Summary of band gap, ionisation energy and electron affinity for films with (110) faces that contain silicon

For 7 films with (110) faces that contain silicon, the band gap, ionisation energy and electron affinity were calculated with PBEsol in VASP. The results are given in the following table. Prior to these calculations, all structures were relaxed with PBE.

```
crystal       crystal structure              film  band gap (eV)  ionisation energy (eV)  electron affinity (eV)
SiO2(110)                C222_1             4.4 Å            5.3                    8.39                     3.0
SiC(110)            zinc blende  10.8 Å, H-capped            1.7                    5.05                     3.4
SiGe(110)           zinc blende   9.9 Å, H-capped            1.0                    4.51                     3.5
SiGe2Sn(110)              I-42d   6.3 Å, H-capped            1.2                    4.69                     3.5
HfSiO4(110)            I4_1/amd             9.4 Å            4.3                    7.92                     3.6
Si(110)                 diamond   7.7 Å, H-capped            1.1                    4.75                     3.6
SnSiO4(110)            I4_1/amd            11.6 Å            1.7                    7.93                     6.2
```

Of the crystals in the table, SiO2(110) has the largest band gap, at 5.3 eV, and SiGe(110) has the smallest, at 1.0 eV. A tendency is apparent: where the ionisation energy is higher, the band gap is usually larger as well. This does not hold for Si(110) and SiGe2Sn(110). The ionisation energy is 4.75 eV for Si(110) and 4.69 eV for SiGe2Sn(110), whereas the band gap is 1.1 eV for Si(110) and 1.2 eV for SiGe2Sn(110), so that the band gap of Si(110) is smaller. A mean band gap of 3.8 eV is obtained for the 3 crystals that contain oxygen, against 1.2 eV for all others.